# Maximum gap near the Fermi level and defect formation energy for a set of oxygen interstitials

The maximum gap near the Fermi level and defect formation energy listed here for 12 oxygen interstitials are calculated values. We obtained them with r2SCAN in VASP.

```
crystal	crystal structure	defect	max. gap near the Fermi level (eV)	defect formation energy (eV)
Th2SiGeO8	I-4m2	O interstitial, cell of 49 atoms	4.95	1.444
Ba2TaBiO6	R-3	O interstitial, cell of 41 atoms	3.10	0.770
ZnSnAsP	Cc	O interstitial, cell of 33 atoms	0.82	-1.506
Sc2AlN3	Cmcm	O interstitial, cell of 25 atoms	0.89	-1.550
ScInN2	P3m1	O interstitial, cell of 37 atoms	1.81	0.492
Ga3PO7	R3m	O interstitial, cell of 34 atoms	3.08	2.292
Na3Sb	P6_3/mmc	O interstitial, cell of 25 atoms	0.95	-2.209
KMgBi	P4/nmm	O interstitial, cell of 25 atoms	1.06	-2.644
ThSiO4	I4_1/amd	O interstitial, cell of 37 atoms	4.97	1.601
Si6Ge3Sn	Imm2	O interstitial, cell of 31 atoms	0.35	-3.154
LuTlSe2	R-3m	O interstitial, cell of 29 atoms	0.65	-1.075
ScAlIn3N5	R3m	O interstitial, cell of 31 atoms	0.91	-0.952
```

The O interstitial in ThSiO4 has the largest maximum gap near the Fermi level in the table, at 4.97 eV. The smallest maximum gap near the Fermi level belongs to the O interstitial in Si6Ge3Sn, at 0.35 eV. Across the table, a larger maximum gap near the Fermi level tends to go with a higher defect formation energy. The O interstitial in KMgBi and the O interstitial in LuTlSe2 go against this tendency. The O interstitial in KMgBi has the larger maximum gap near the Fermi level of the two (1.06 eV against 0.65 eV), yet its defect formation energy (-2.644 eV) is lower than that of the O interstitial in LuTlSe2 (-1.075 eV).